Results for crystals that contain tellurium: density, minimum direct gap and volume per atom

The table below lists the density, minimum direct gap and volume per atom of 8 crystals that contain tellurium. All values were calculated with r2SCAN+D3(BJ) in VASP.

```
crystal             density (g/cm³)  minimum direct gap (eV)  volume per atom (Å³)
TeH3CCl3 (P2_1/c)               2.8                      3.4                18.454
TeH3C4 (P2_1/c)                 2.8                      2.1                13.287
TeCl (C2/m)                     4.6                      1.2                29.494
GaInTe3 (Cmc2_1)                5.9                      0.9                32.192
Sc3SbTe6 (R3m)                  5.5                      0.8                30.628
Bi4TeSe5 (Cm)                   7.5                      0.5                30.069
Sb2Te3 (C2/m)                   6.3                      0.4                33.119
Ag2HgSiTe4 (I-42m)              6.4                      0.2                30.959
```

As a general tendency, the minimum direct gap and the volume per atom move in opposite directions: crystals whose minimum direct gap is larger usually have a smaller volume per atom. Bi4TeSe5 and GaInTe3 are one counterexample. The minimum direct gap of GaInTe3 (0.9 eV) is larger than that of Bi4TeSe5 (0.5 eV), but the volume per atom of GaInTe3 (32.192 Å³) is larger than that of Bi4TeSe5 (30.069 Å³). The largest volume per atom in the table belongs to Sb2Te3 (33.119 Å³), and the smallest to TeH3C4 (13.287 Å³).